The table below lists the maximum shift of a host atom, defect formation energy and outward shift of the neighbours of 14 nitrogen vacancies, as calculated with SevenNet-l3i5 in SevenNet 0.13.0.

```
crystal,crystal structure,defect,max. shift of a host atom (Å),defect formation energy (eV),mean outward shift of neighbours (Å)
ZnN6,C2,"N vacancy (site 8 of 8), cell of 41 atoms",1.175,-0.9,-0.49
In4As2PN,Cm,"N vacancy, cell of 31 atoms",0.528,0.2,-0.09
ScGaN2,Imma,"N vacancy (next to 3 Ga and 3 Sc), cell of 31 atoms",0.379,2.2,0.03
AlGa2PN2,Cm,"N vacancy (site 4 of 4), cell of 23 atoms",0.368,2.0,-0.03
ZrSi5N8,I-4,"N vacancy (next to 2 Si), cell of 27 atoms",0.351,3.3,-0.09
Sc3In2N5,C2/m,"N vacancy (next to 1 In and 5 Sc), cell of 29 atoms",0.275,3.1,0.07
SiGe3Sn2N8,Pm,"N vacancy (site 7 of 8), cell of 27 atoms",0.206,0.5,-0.16
LiGe2N3,Cmc2_1,"N vacancy (3-fold site), cell of 35 atoms",0.199,2.2,-0.18
MoN,P6_3mc,"N vacancy (site 2 of 2), cell of 31 atoms",0.193,1.9,-0.11
Sc4AlIn2N7,R3m,"N vacancy (site 4 of 7), cell of 41 atoms",0.150,3.7,0.14
YSc2N3,C2/m,"N vacancy (next to 5 Sc and 1 Y), cell of 23 atoms",0.132,3.4,0.11
BN,wurtzite,"N vacancy, cell of 47 atoms",0.063,5.9,0.05
TaNbN,P31m,"N vacancy (site 1 of 2), cell of 26 atoms",0.044,2.7,0.01
NbN,NiAs type,"N vacancy, cell of 35 atoms",0.032,1.9,-0.01
```

As a rule, the crystals with the larger outward shift of the neighbours are also those with the higher defect formation energy. This does not hold for the N vacancy in In4As2PN and the N vacancy in LiGe2N3. The outward shift of the neighbours of the N vacancy in In4As2PN is larger (-0.09 Å against -0.18 Å), but its defect formation energy is lower (0.2 eV against 2.2 eV). A further exception is given by the N vacancy in ScGaN2 and the N vacancy in ZrSi5N8. The larger outward shift of the neighbours is found for the N vacancy in ScGaN2 (0.03 Å against -0.09 Å), yet its defect formation energy (2.2 eV) is lower than that of the N vacancy in ZrSi5N8 (3.3 eV). The largest outward shift of the neighbours in the table is found for the N vacancy in Sc4AlIn2N7 (0.14 Å), the smallest for the N vacancy in ZnN6 (-0.49 Å). The 4 crystals that contain scandium have a mean outward shift of the neighbours of 0.09 Å, the others one of -0.11 Å.

Only neutral defects were considered, and the pure elements were taken as the source and sink of the exchanged atoms.